## Point defects in crystals that contain lanthanum: maximum gap near the Fermi level, maximum atomic spin moment and substitution energy

The table below lists the maximum gap near the Fermi level, maximum atomic spin moment and substitution energy of 10 point defects in crystals that contain lanthanum, which we calculate with r2SCAN in VASP.

```json
[
  {"crystal": "LaAsO4", "crystal structure": "I4_1/a", "defect": "Ge-doped, cell of 24 atoms", "max. gap near the Fermi level (eV)": 4.75, "max. spin moment of an atom (μB)": 0.17, "substitution energy (eV)": 1.330},
  {"crystal": "La2Ti2O7", "crystal structure": "Cmc2_1", "defect": "Nb-doped, cell of 44 atoms", "max. gap near the Fermi level (eV)": 2.97, "max. spin moment of an atom (μB)": 0.24, "substitution energy (eV)": 1.854},
  {"crystal": "La2MgMnO6", "crystal structure": "R-3", "defect": "Li-doped, cell of 40 atoms", "max. gap near the Fermi level (eV)": 2.70, "max. spin moment of an atom (μB)": 2.70, "substitution energy (eV)": 3.444},
  {"crystal": "LiLa2FeO6", "crystal structure": "R-3", "defect": "Ca-doped, cell of 40 atoms", "max. gap near the Fermi level (eV)": 1.10, "max. spin moment of an atom (μB)": 2.50, "substitution energy (eV)": 4.093},
  {"crystal": "LaYO3", "crystal structure": "R32", "defect": "Ba-doped, cell of 30 atoms", "max. gap near the Fermi level (eV)": 4.38, "max. spin moment of an atom (μB)": 0.13, "substitution energy (eV)": 4.690},
  {"crystal": "LaNbO4", "crystal structure": "C2/c", "defect": "Ba-doped, cell of 24 atoms", "max. gap near the Fermi level (eV)": 4.16, "max. spin moment of an atom (μB)": 0.08, "substitution energy (eV)": 4.870},
  {"crystal": "La2Si2O7", "crystal structure": "P2_1/m", "defect": "N-doped, cell of 44 atoms", "max. gap near the Fermi level (eV)": 3.21, "max. spin moment of an atom (μB)": 0.57, "substitution energy (eV)": 5.476},
  {"crystal": "LaAlO3", "crystal structure": "R-3c", "defect": "Zn-doped, cell of 70 atoms", "max. gap near the Fermi level (eV)": 4.31, "max. spin moment of an atom (μB)": 0.12, "substitution energy (eV)": 6.790},
  {"crystal": "LaGaO3", "crystal structure": "R-3c", "defect": "Hg-doped, cell of 30 atoms", "max. gap near the Fermi level (eV)": 2.91, "max. spin moment of an atom (μB)": 0.20, "substitution energy (eV)": 7.041},
  {"crystal": "La2O3", "crystal structure": "P-3m1", "defect": "Pb-doped, cell of 45 atoms", "max. gap near the Fermi level (eV)": 3.04, "max. spin moment of an atom (μB)": 0.21, "substitution energy (eV)": 7.256}
]
```

On the whole, the maximum gap near the Fermi level falls as the maximum atomic spin moment rises, with some exceptions. The tendency does not hold for Ge-doped LaAsO4 and Ba-doped LaNbO4. With 0.17 μB against 0.08 μB, Ge-doped LaAsO4 has the larger maximum atomic spin moment, yet its maximum gap near the Fermi level is larger: 4.75 eV against 4.16 eV. Ge-doped LaAsO4 has the largest maximum gap near the Fermi level in the table, 4.75 eV, and Ca-doped LiLa2FeO6 has the smallest, 1.10 eV. The defects are neutral, and their energies refer to atoms exchanged with the pure elements.